# Films with (100) faces: net spin moment per atom and work function

All the values in the table below come from calculations, not measurements: PBEsol in GPAW 26.7.0 was used to work out the net spin moment per atom and work function of 9 films with (100) faces.

```
crystal       crystal structure                   film  net moment per atom (μB)  work function (eV)
NiPd(100)                  C2/m                  8.5 Å                      0.55               5.218
CeZnSbO(100)             P4/nmm                  6.1 Å                      0.21               3.000
TiMnSi2(100)             Pmn2_1                  7.5 Å                      0.22               4.493
TiVSiGe(100)                  –  7 Å, V at the surface                      0.26               4.466
MnFeB2(100)              Pmn2_1                  7.4 Å                      0.78               4.849
Ni2Cu(100)               I4/mmm                  3.7 Å                      0.46               4.599
MnCoB2(100)              Pmn2_1                  4.5 Å                      0.57               5.075
LiFeAs(100)              P4/nmm                  5.6 Å                      0.48               4.034
CeFeSi(100)              P4/nmm                  6.0 Å                      0.00               3.252
```

In most cases, a crystal whose net spin moment per atom is larger also has a larger work function. Not every pair follows this. The work function of MnFeB2(100) (4.849 eV) is smaller than that of NiPd(100) (5.218 eV), even though MnFeB2(100) has a larger net spin moment per atom, 0.78 μB against 0.55 μB. Of the crystals in the table, MnFeB2(100) has the largest net spin moment per atom, at 0.78 μB, and CeFeSi(100) has the smallest, at 0.00 μB. If we pick out the 3 crystals that contain silicon, their average net spin moment per atom is 0.16 μB. For the others, it is 0.51 μB.